# Density of states near the Fermi level and volume per atom in a set of crystals that contain tungsten

The following table covers 12 crystals that contain tungsten. Their density of states near the Fermi level and volume per atom are not measured values but results of BEEF-vdW calculations that I carried out with VASP. The column of mean atomic masses is derived from the formulas alone.

| crystal | structure | DOS within 0.2 eV of the Fermi level (states/eV per atom) | volume per atom (Å³) | mean atomic mass (u) |
|---|---|---|---|---|
| Ru8W | I4/mmm | 1.2 | 14.2 | 110 |
| VW | CsCl type | 0.9 | 14.7 | 117 |
| TiTaAlW | P4mm | 0.6 | 16.6 | 110 |
| TiAlWMo | P4mm | 0.6 | 15.9 | 89 |
| W3N | P6_322 | 0.5 | 13.5 | 141 |
| RuWO4 | Cmmm | 0.5 | 11.3 | 58 |
| HfW2C3 | P-3m1 | 0.5 | 11.1 | 97 |
| TiWSi2Ge2 | F222 | 0.4 | 14.8 | 72 |
| WSiC2 | P6_3mc | 0.4 | 11.8 | 59 |
| AlCuW | Imma | 0.3 | 13.7 | 91 |
| TiWSi4 | F222 | 0.3 | 13.8 | 57 |
| WP2 | C2/m | 0.3 | 14.8 | 82 |

The volume per atom does not follow the density of states near the Fermi level in any evident way here. The 4 crystals that contain titanium have a mean volume per atom of 15.3 Å³, and the others one of 13.1 Å³. Whether each of these crystals can actually be made is not shown by such calculations. Some are known only on paper.